This table holds minimum direct gaps for 19 crystals that contain oxygen. The calculations used LDA as implemented in ABINIT 10.8.3. Before the calculations, the structures were relaxed with r2SCAN. The column with mean atomic mass needs no calculation. The formula fixes it.

```json
[
  {"crystal": "ZrSeO (P4/nmm)", "mean atomic mass (u)": 62.06, "minimum direct gap (eV)": 0.59},
  {"crystal": "Ti2N2O (I4/mmm)", "mean atomic mass (u)": 27.95, "minimum direct gap (eV)": 0.96},
  {"crystal": "TaHO2 (P4/mmm)", "mean atomic mass (u)": 53.49, "minimum direct gap (eV)": 1.26},
  {"crystal": "Ca4P2O (I4/mmm)", "mean atomic mass (u)": 34.04, "minimum direct gap (eV)": 1.36},
  {"crystal": "TaSbO5 (P2/m)", "mean atomic mass (u)": 54.67, "minimum direct gap (eV)": 1.56},
  {"crystal": "Ta2MoO8 (Cmm2)", "mean atomic mass (u)": 53.26, "minimum direct gap (eV)": 1.59},
  {"crystal": "SrSnO3 (I4/mcm)", "mean atomic mass (u)": 50.87, "minimum direct gap (eV)": 1.71},
  {"crystal": "TaVO5 (Pmc2_1)", "mean atomic mass (u)": 44.56, "minimum direct gap (eV)": 1.82},
  {"crystal": "Zr2N2O (I4/mmm)", "mean atomic mass (u)": 45.29, "minimum direct gap (eV)": 1.86},
  {"crystal": "TaBrO2 (P4/mmm)", "mean atomic mass (u)": 73.21, "minimum direct gap (eV)": 2.01},
  {"crystal": "Ba2TiSnO6 (P4/mmm)", "mean atomic mass (u)": 53.72, "minimum direct gap (eV)": 2.05},
  {"crystal": "YTaO4 (Cmmm)", "mean atomic mass (u)": 55.64, "minimum direct gap (eV)": 2.67},
  {"crystal": "TaNbO5 (Pmc2_1)", "mean atomic mass (u)": 50.55, "minimum direct gap (eV)": 2.73},
  {"crystal": "RbIO3 (R3m)", "mean atomic mass (u)": 52.07, "minimum direct gap (eV)": 2.76},
  {"crystal": "Sr3ZrSn2O9 (Cmmm)", "mean atomic mass (u)": 49.03, "minimum direct gap (eV)": 2.86},
  {"crystal": "YTaO4 (I-4m2)", "mean atomic mass (u)": 55.64, "minimum direct gap (eV)": 3.02},
  {"crystal": "SnPbO3 (R-3)", "mean atomic mass (u)": 74.78, "minimum direct gap (eV)": 3.19},
  {"crystal": "LiTaO3 (R3c)", "mean atomic mass (u)": 47.18, "minimum direct gap (eV)": 3.83},
  {"crystal": "MgO (rock salt)", "mean atomic mass (u)": 20.15, "minimum direct gap (eV)": 4.81}
]
```

In this set, the mean atomic mass does not follow the minimum direct gap in any clear way.